Using VASP, the distance to the site's neighbours, change in volume per atom and gap between filled and empty levels of 11 selenium-doped crystals that contain tellurium were calculated with r2SCAN. The results are tabulated below.

\begin{tabular}{lrrrrr}
\hline
crystal & crystal structure & defect & mean distance to neighbours (Å) & change in volume (\%) & gap between filled and empty levels (eV) \\
\hline
BeTe & zinc blende & Se-doped, cell of 32 atoms & 2.2933 & -1.588 & 2.38 \\
GaCuTe2 & I-42d & Se-doped, cell of 32 atoms & 2.4686 & -1.303 & 0.67 \\
ZnTe & zinc blende & Se-doped, cell of 32 atoms & 2.4951 & -1.487 & 1.74 \\
MgZn5Te3S3 & P3m1 & Se-doped, cell of 36 atoms & 2.5204 & 0.721 & 0.97 \\
VAg3Te4 & P-43m & Se-doped, cell of 32 atoms & 2.5451 & -0.822 & 0.61 \\
TiRuTe & half-Heusler & Se-doped, cell of 24 atoms & 2.5949 & -1.284 & 1.01 \\
Cd2HgTe3 & P3m1 & Se-doped, cell of 24 atoms & 2.7066 & -1.563 & 0.39 \\
HgCdTe2 & P-4m2 & Se-doped, cell of 32 atoms & 2.7067 & -1.163 & 0.24 \\
CdTe & P3\_121 & Se-doped, cell of 24 atoms & 2.7243 & -1.652 & 0.54 \\
Sn2Sb2Te5 & Cm & Se-doped, cell of 36 atoms & 3.0431 & -0.672 & 0.00 \\
PbTe & rock salt & Se-doped, cell of 32 atoms & 3.1738 & -0.947 & 0.87 \\
\hline
\end{tabular}

In general, the distance to the site's neighbours is smaller where the gap between filled and empty levels is larger. Not all crystals follow this pattern. For Se-doped PbTe, the gap between filled and empty levels is 0.87 eV and thus larger than the 0.39 eV of Se-doped Cd2HgTe3, while the distance to the site's neighbours of Se-doped PbTe (3.1738 Å) is larger than that of Se-doped Cd2HgTe3 (2.7066 Å). Of the listed crystals, Se-doped BeTe has the largest gap between filled and empty levels, at 2.38 eV, and Se-doped Sn2Sb2Te5 the smallest, at 0.00 eV. Among the listed crystals, 3 contain cadmium. Their mean gap between filled and empty levels is 0.39 eV, compared with 1.03 eV for the rest.